**Crystals of space group P4/nmm that contain aluminium and their mean nearest-neighbour distances**

For 10 crystals of space group P4/nmm that contain aluminium, we calculated the mean nearest-neighbour distances with PBEsol, running VASP. Here is what came out. The mean atomic mass in the table follows from the formula alone, so no calculation was needed for it.

```
crystal	mean nearest-neighbour distance (Å)	mean atomic mass (u)
YAlPt2P	2.5618	107.40
PrAl2Ag2	2.7008	82.12
MnAlGe	2.5065	51.52
AlCu2	2.4608	51.36
BaSrAl8	2.8111	44.08
LiZn2Al2	2.5895	38.33
ZrTiAl6	2.7720	37.62
TiAl	2.8064	37.42
MnAlSi	2.4278	36.67
ScAlN2	2.0140	24.99
```

At the top end of the mean nearest-neighbour distance column is BaSrAl8 (2.8111 Å), and at the bottom end is ScAlN2 (2.0140 Å). We see no clear relation between the mean atomic mass and the mean nearest-neighbour distance in this table.